The table we put together listed the minimum direct gap and electron affinity of 12 films that contain silicon, all calculated with PBE in GPAW.

| crystal | crystal structure | film | minimum direct gap (eV) | electron affinity (eV) |
|---|---|---|---|---|
| Si4GeSn(100) | Imm2 | 6.0 Å, H-capped | 1.12 | 3.5 |
| LaNbSi2O8(100) | I-4m2 | 10.4 Å | 2.43 | 4.5 |
| SiCO4(110) | C222_1 | 4.5 Å | 6.50 | 2.2 |
| Si3Ge(100) | P2/m | 6.4 Å, H-capped | 1.40 | 3.5 |
| SiGe(100) | Pmma | 15.8 Å, H-capped | 0.98 | 3.7 |
| Si3H(111) | – | 10 Å, H-capped, H at the surface | 1.74 | 3.7 |
| SiC(11-20) | wurtzite | 4.6 Å, H-capped | 3.71 | 1.8 |
| SiGe3Sn2(11-20) | P3m1 | 6.4 Å, H-capped | 1.37 | 3.6 |
| ZnSiN2(11-20) | R3m | 6.1 Å | 1.47 | 4.2 |
| SiGe5(010) | Imm2 | 6.0 Å, H-capped | 1.51 | 3.5 |
| Si3GeO8(100) | Cmmm | 9.1 Å | 2.88 | 4.9 |
| Si2GeSn(11-20) | P3m1 | 10.3 Å, H-capped | 1.33 | 3.5 |

SiCO4(110) stood out with the largest minimum direct gap of the set, 6.50 eV, and SiGe(100) with the smallest minimum direct gap, 0.98 eV. The electron affinities and minimum direct gaps in the table did not line up in any clear way. Among the 3 crystals that contain oxygen, the average minimum direct gap was 3.94 eV, against 1.63 eV among all the others.